# Bulk modulus and elastic constant C33 of crystals of space group I4/mmm

This table holds calculated bulk modulus and elastic constant C33 for 8 crystals of space group I4/mmm. The method is LDA, and the program is GPAW.

| crystal | bulk modulus (GPa) | C33 (GPa) |
|---|---|---|
| C | 434.38 | 1265.3 |
| TaW2 | 296.00 | 479.2 |
| Si | 88.47 | 192.4 |
| CuAgSn | 101.16 | 184.5 |
| BaPd2P2 | 113.97 | 169.8 |
| Ge | 67.11 | 140.2 |
| SrCu2Se2 | 75.72 | 127.9 |
| Sr2Hg | 24.85 | 36.0 |

Crystals with a higher bulk modulus mostly have a higher elastic constant C33 too. Compare BaPd2P2 and Si. The bulk modulus of BaPd2P2 is higher, 113.97 GPa against 88.47 GPa, but its elastic constant C33 is lower: 169.8 GPa against 192.4 GPa.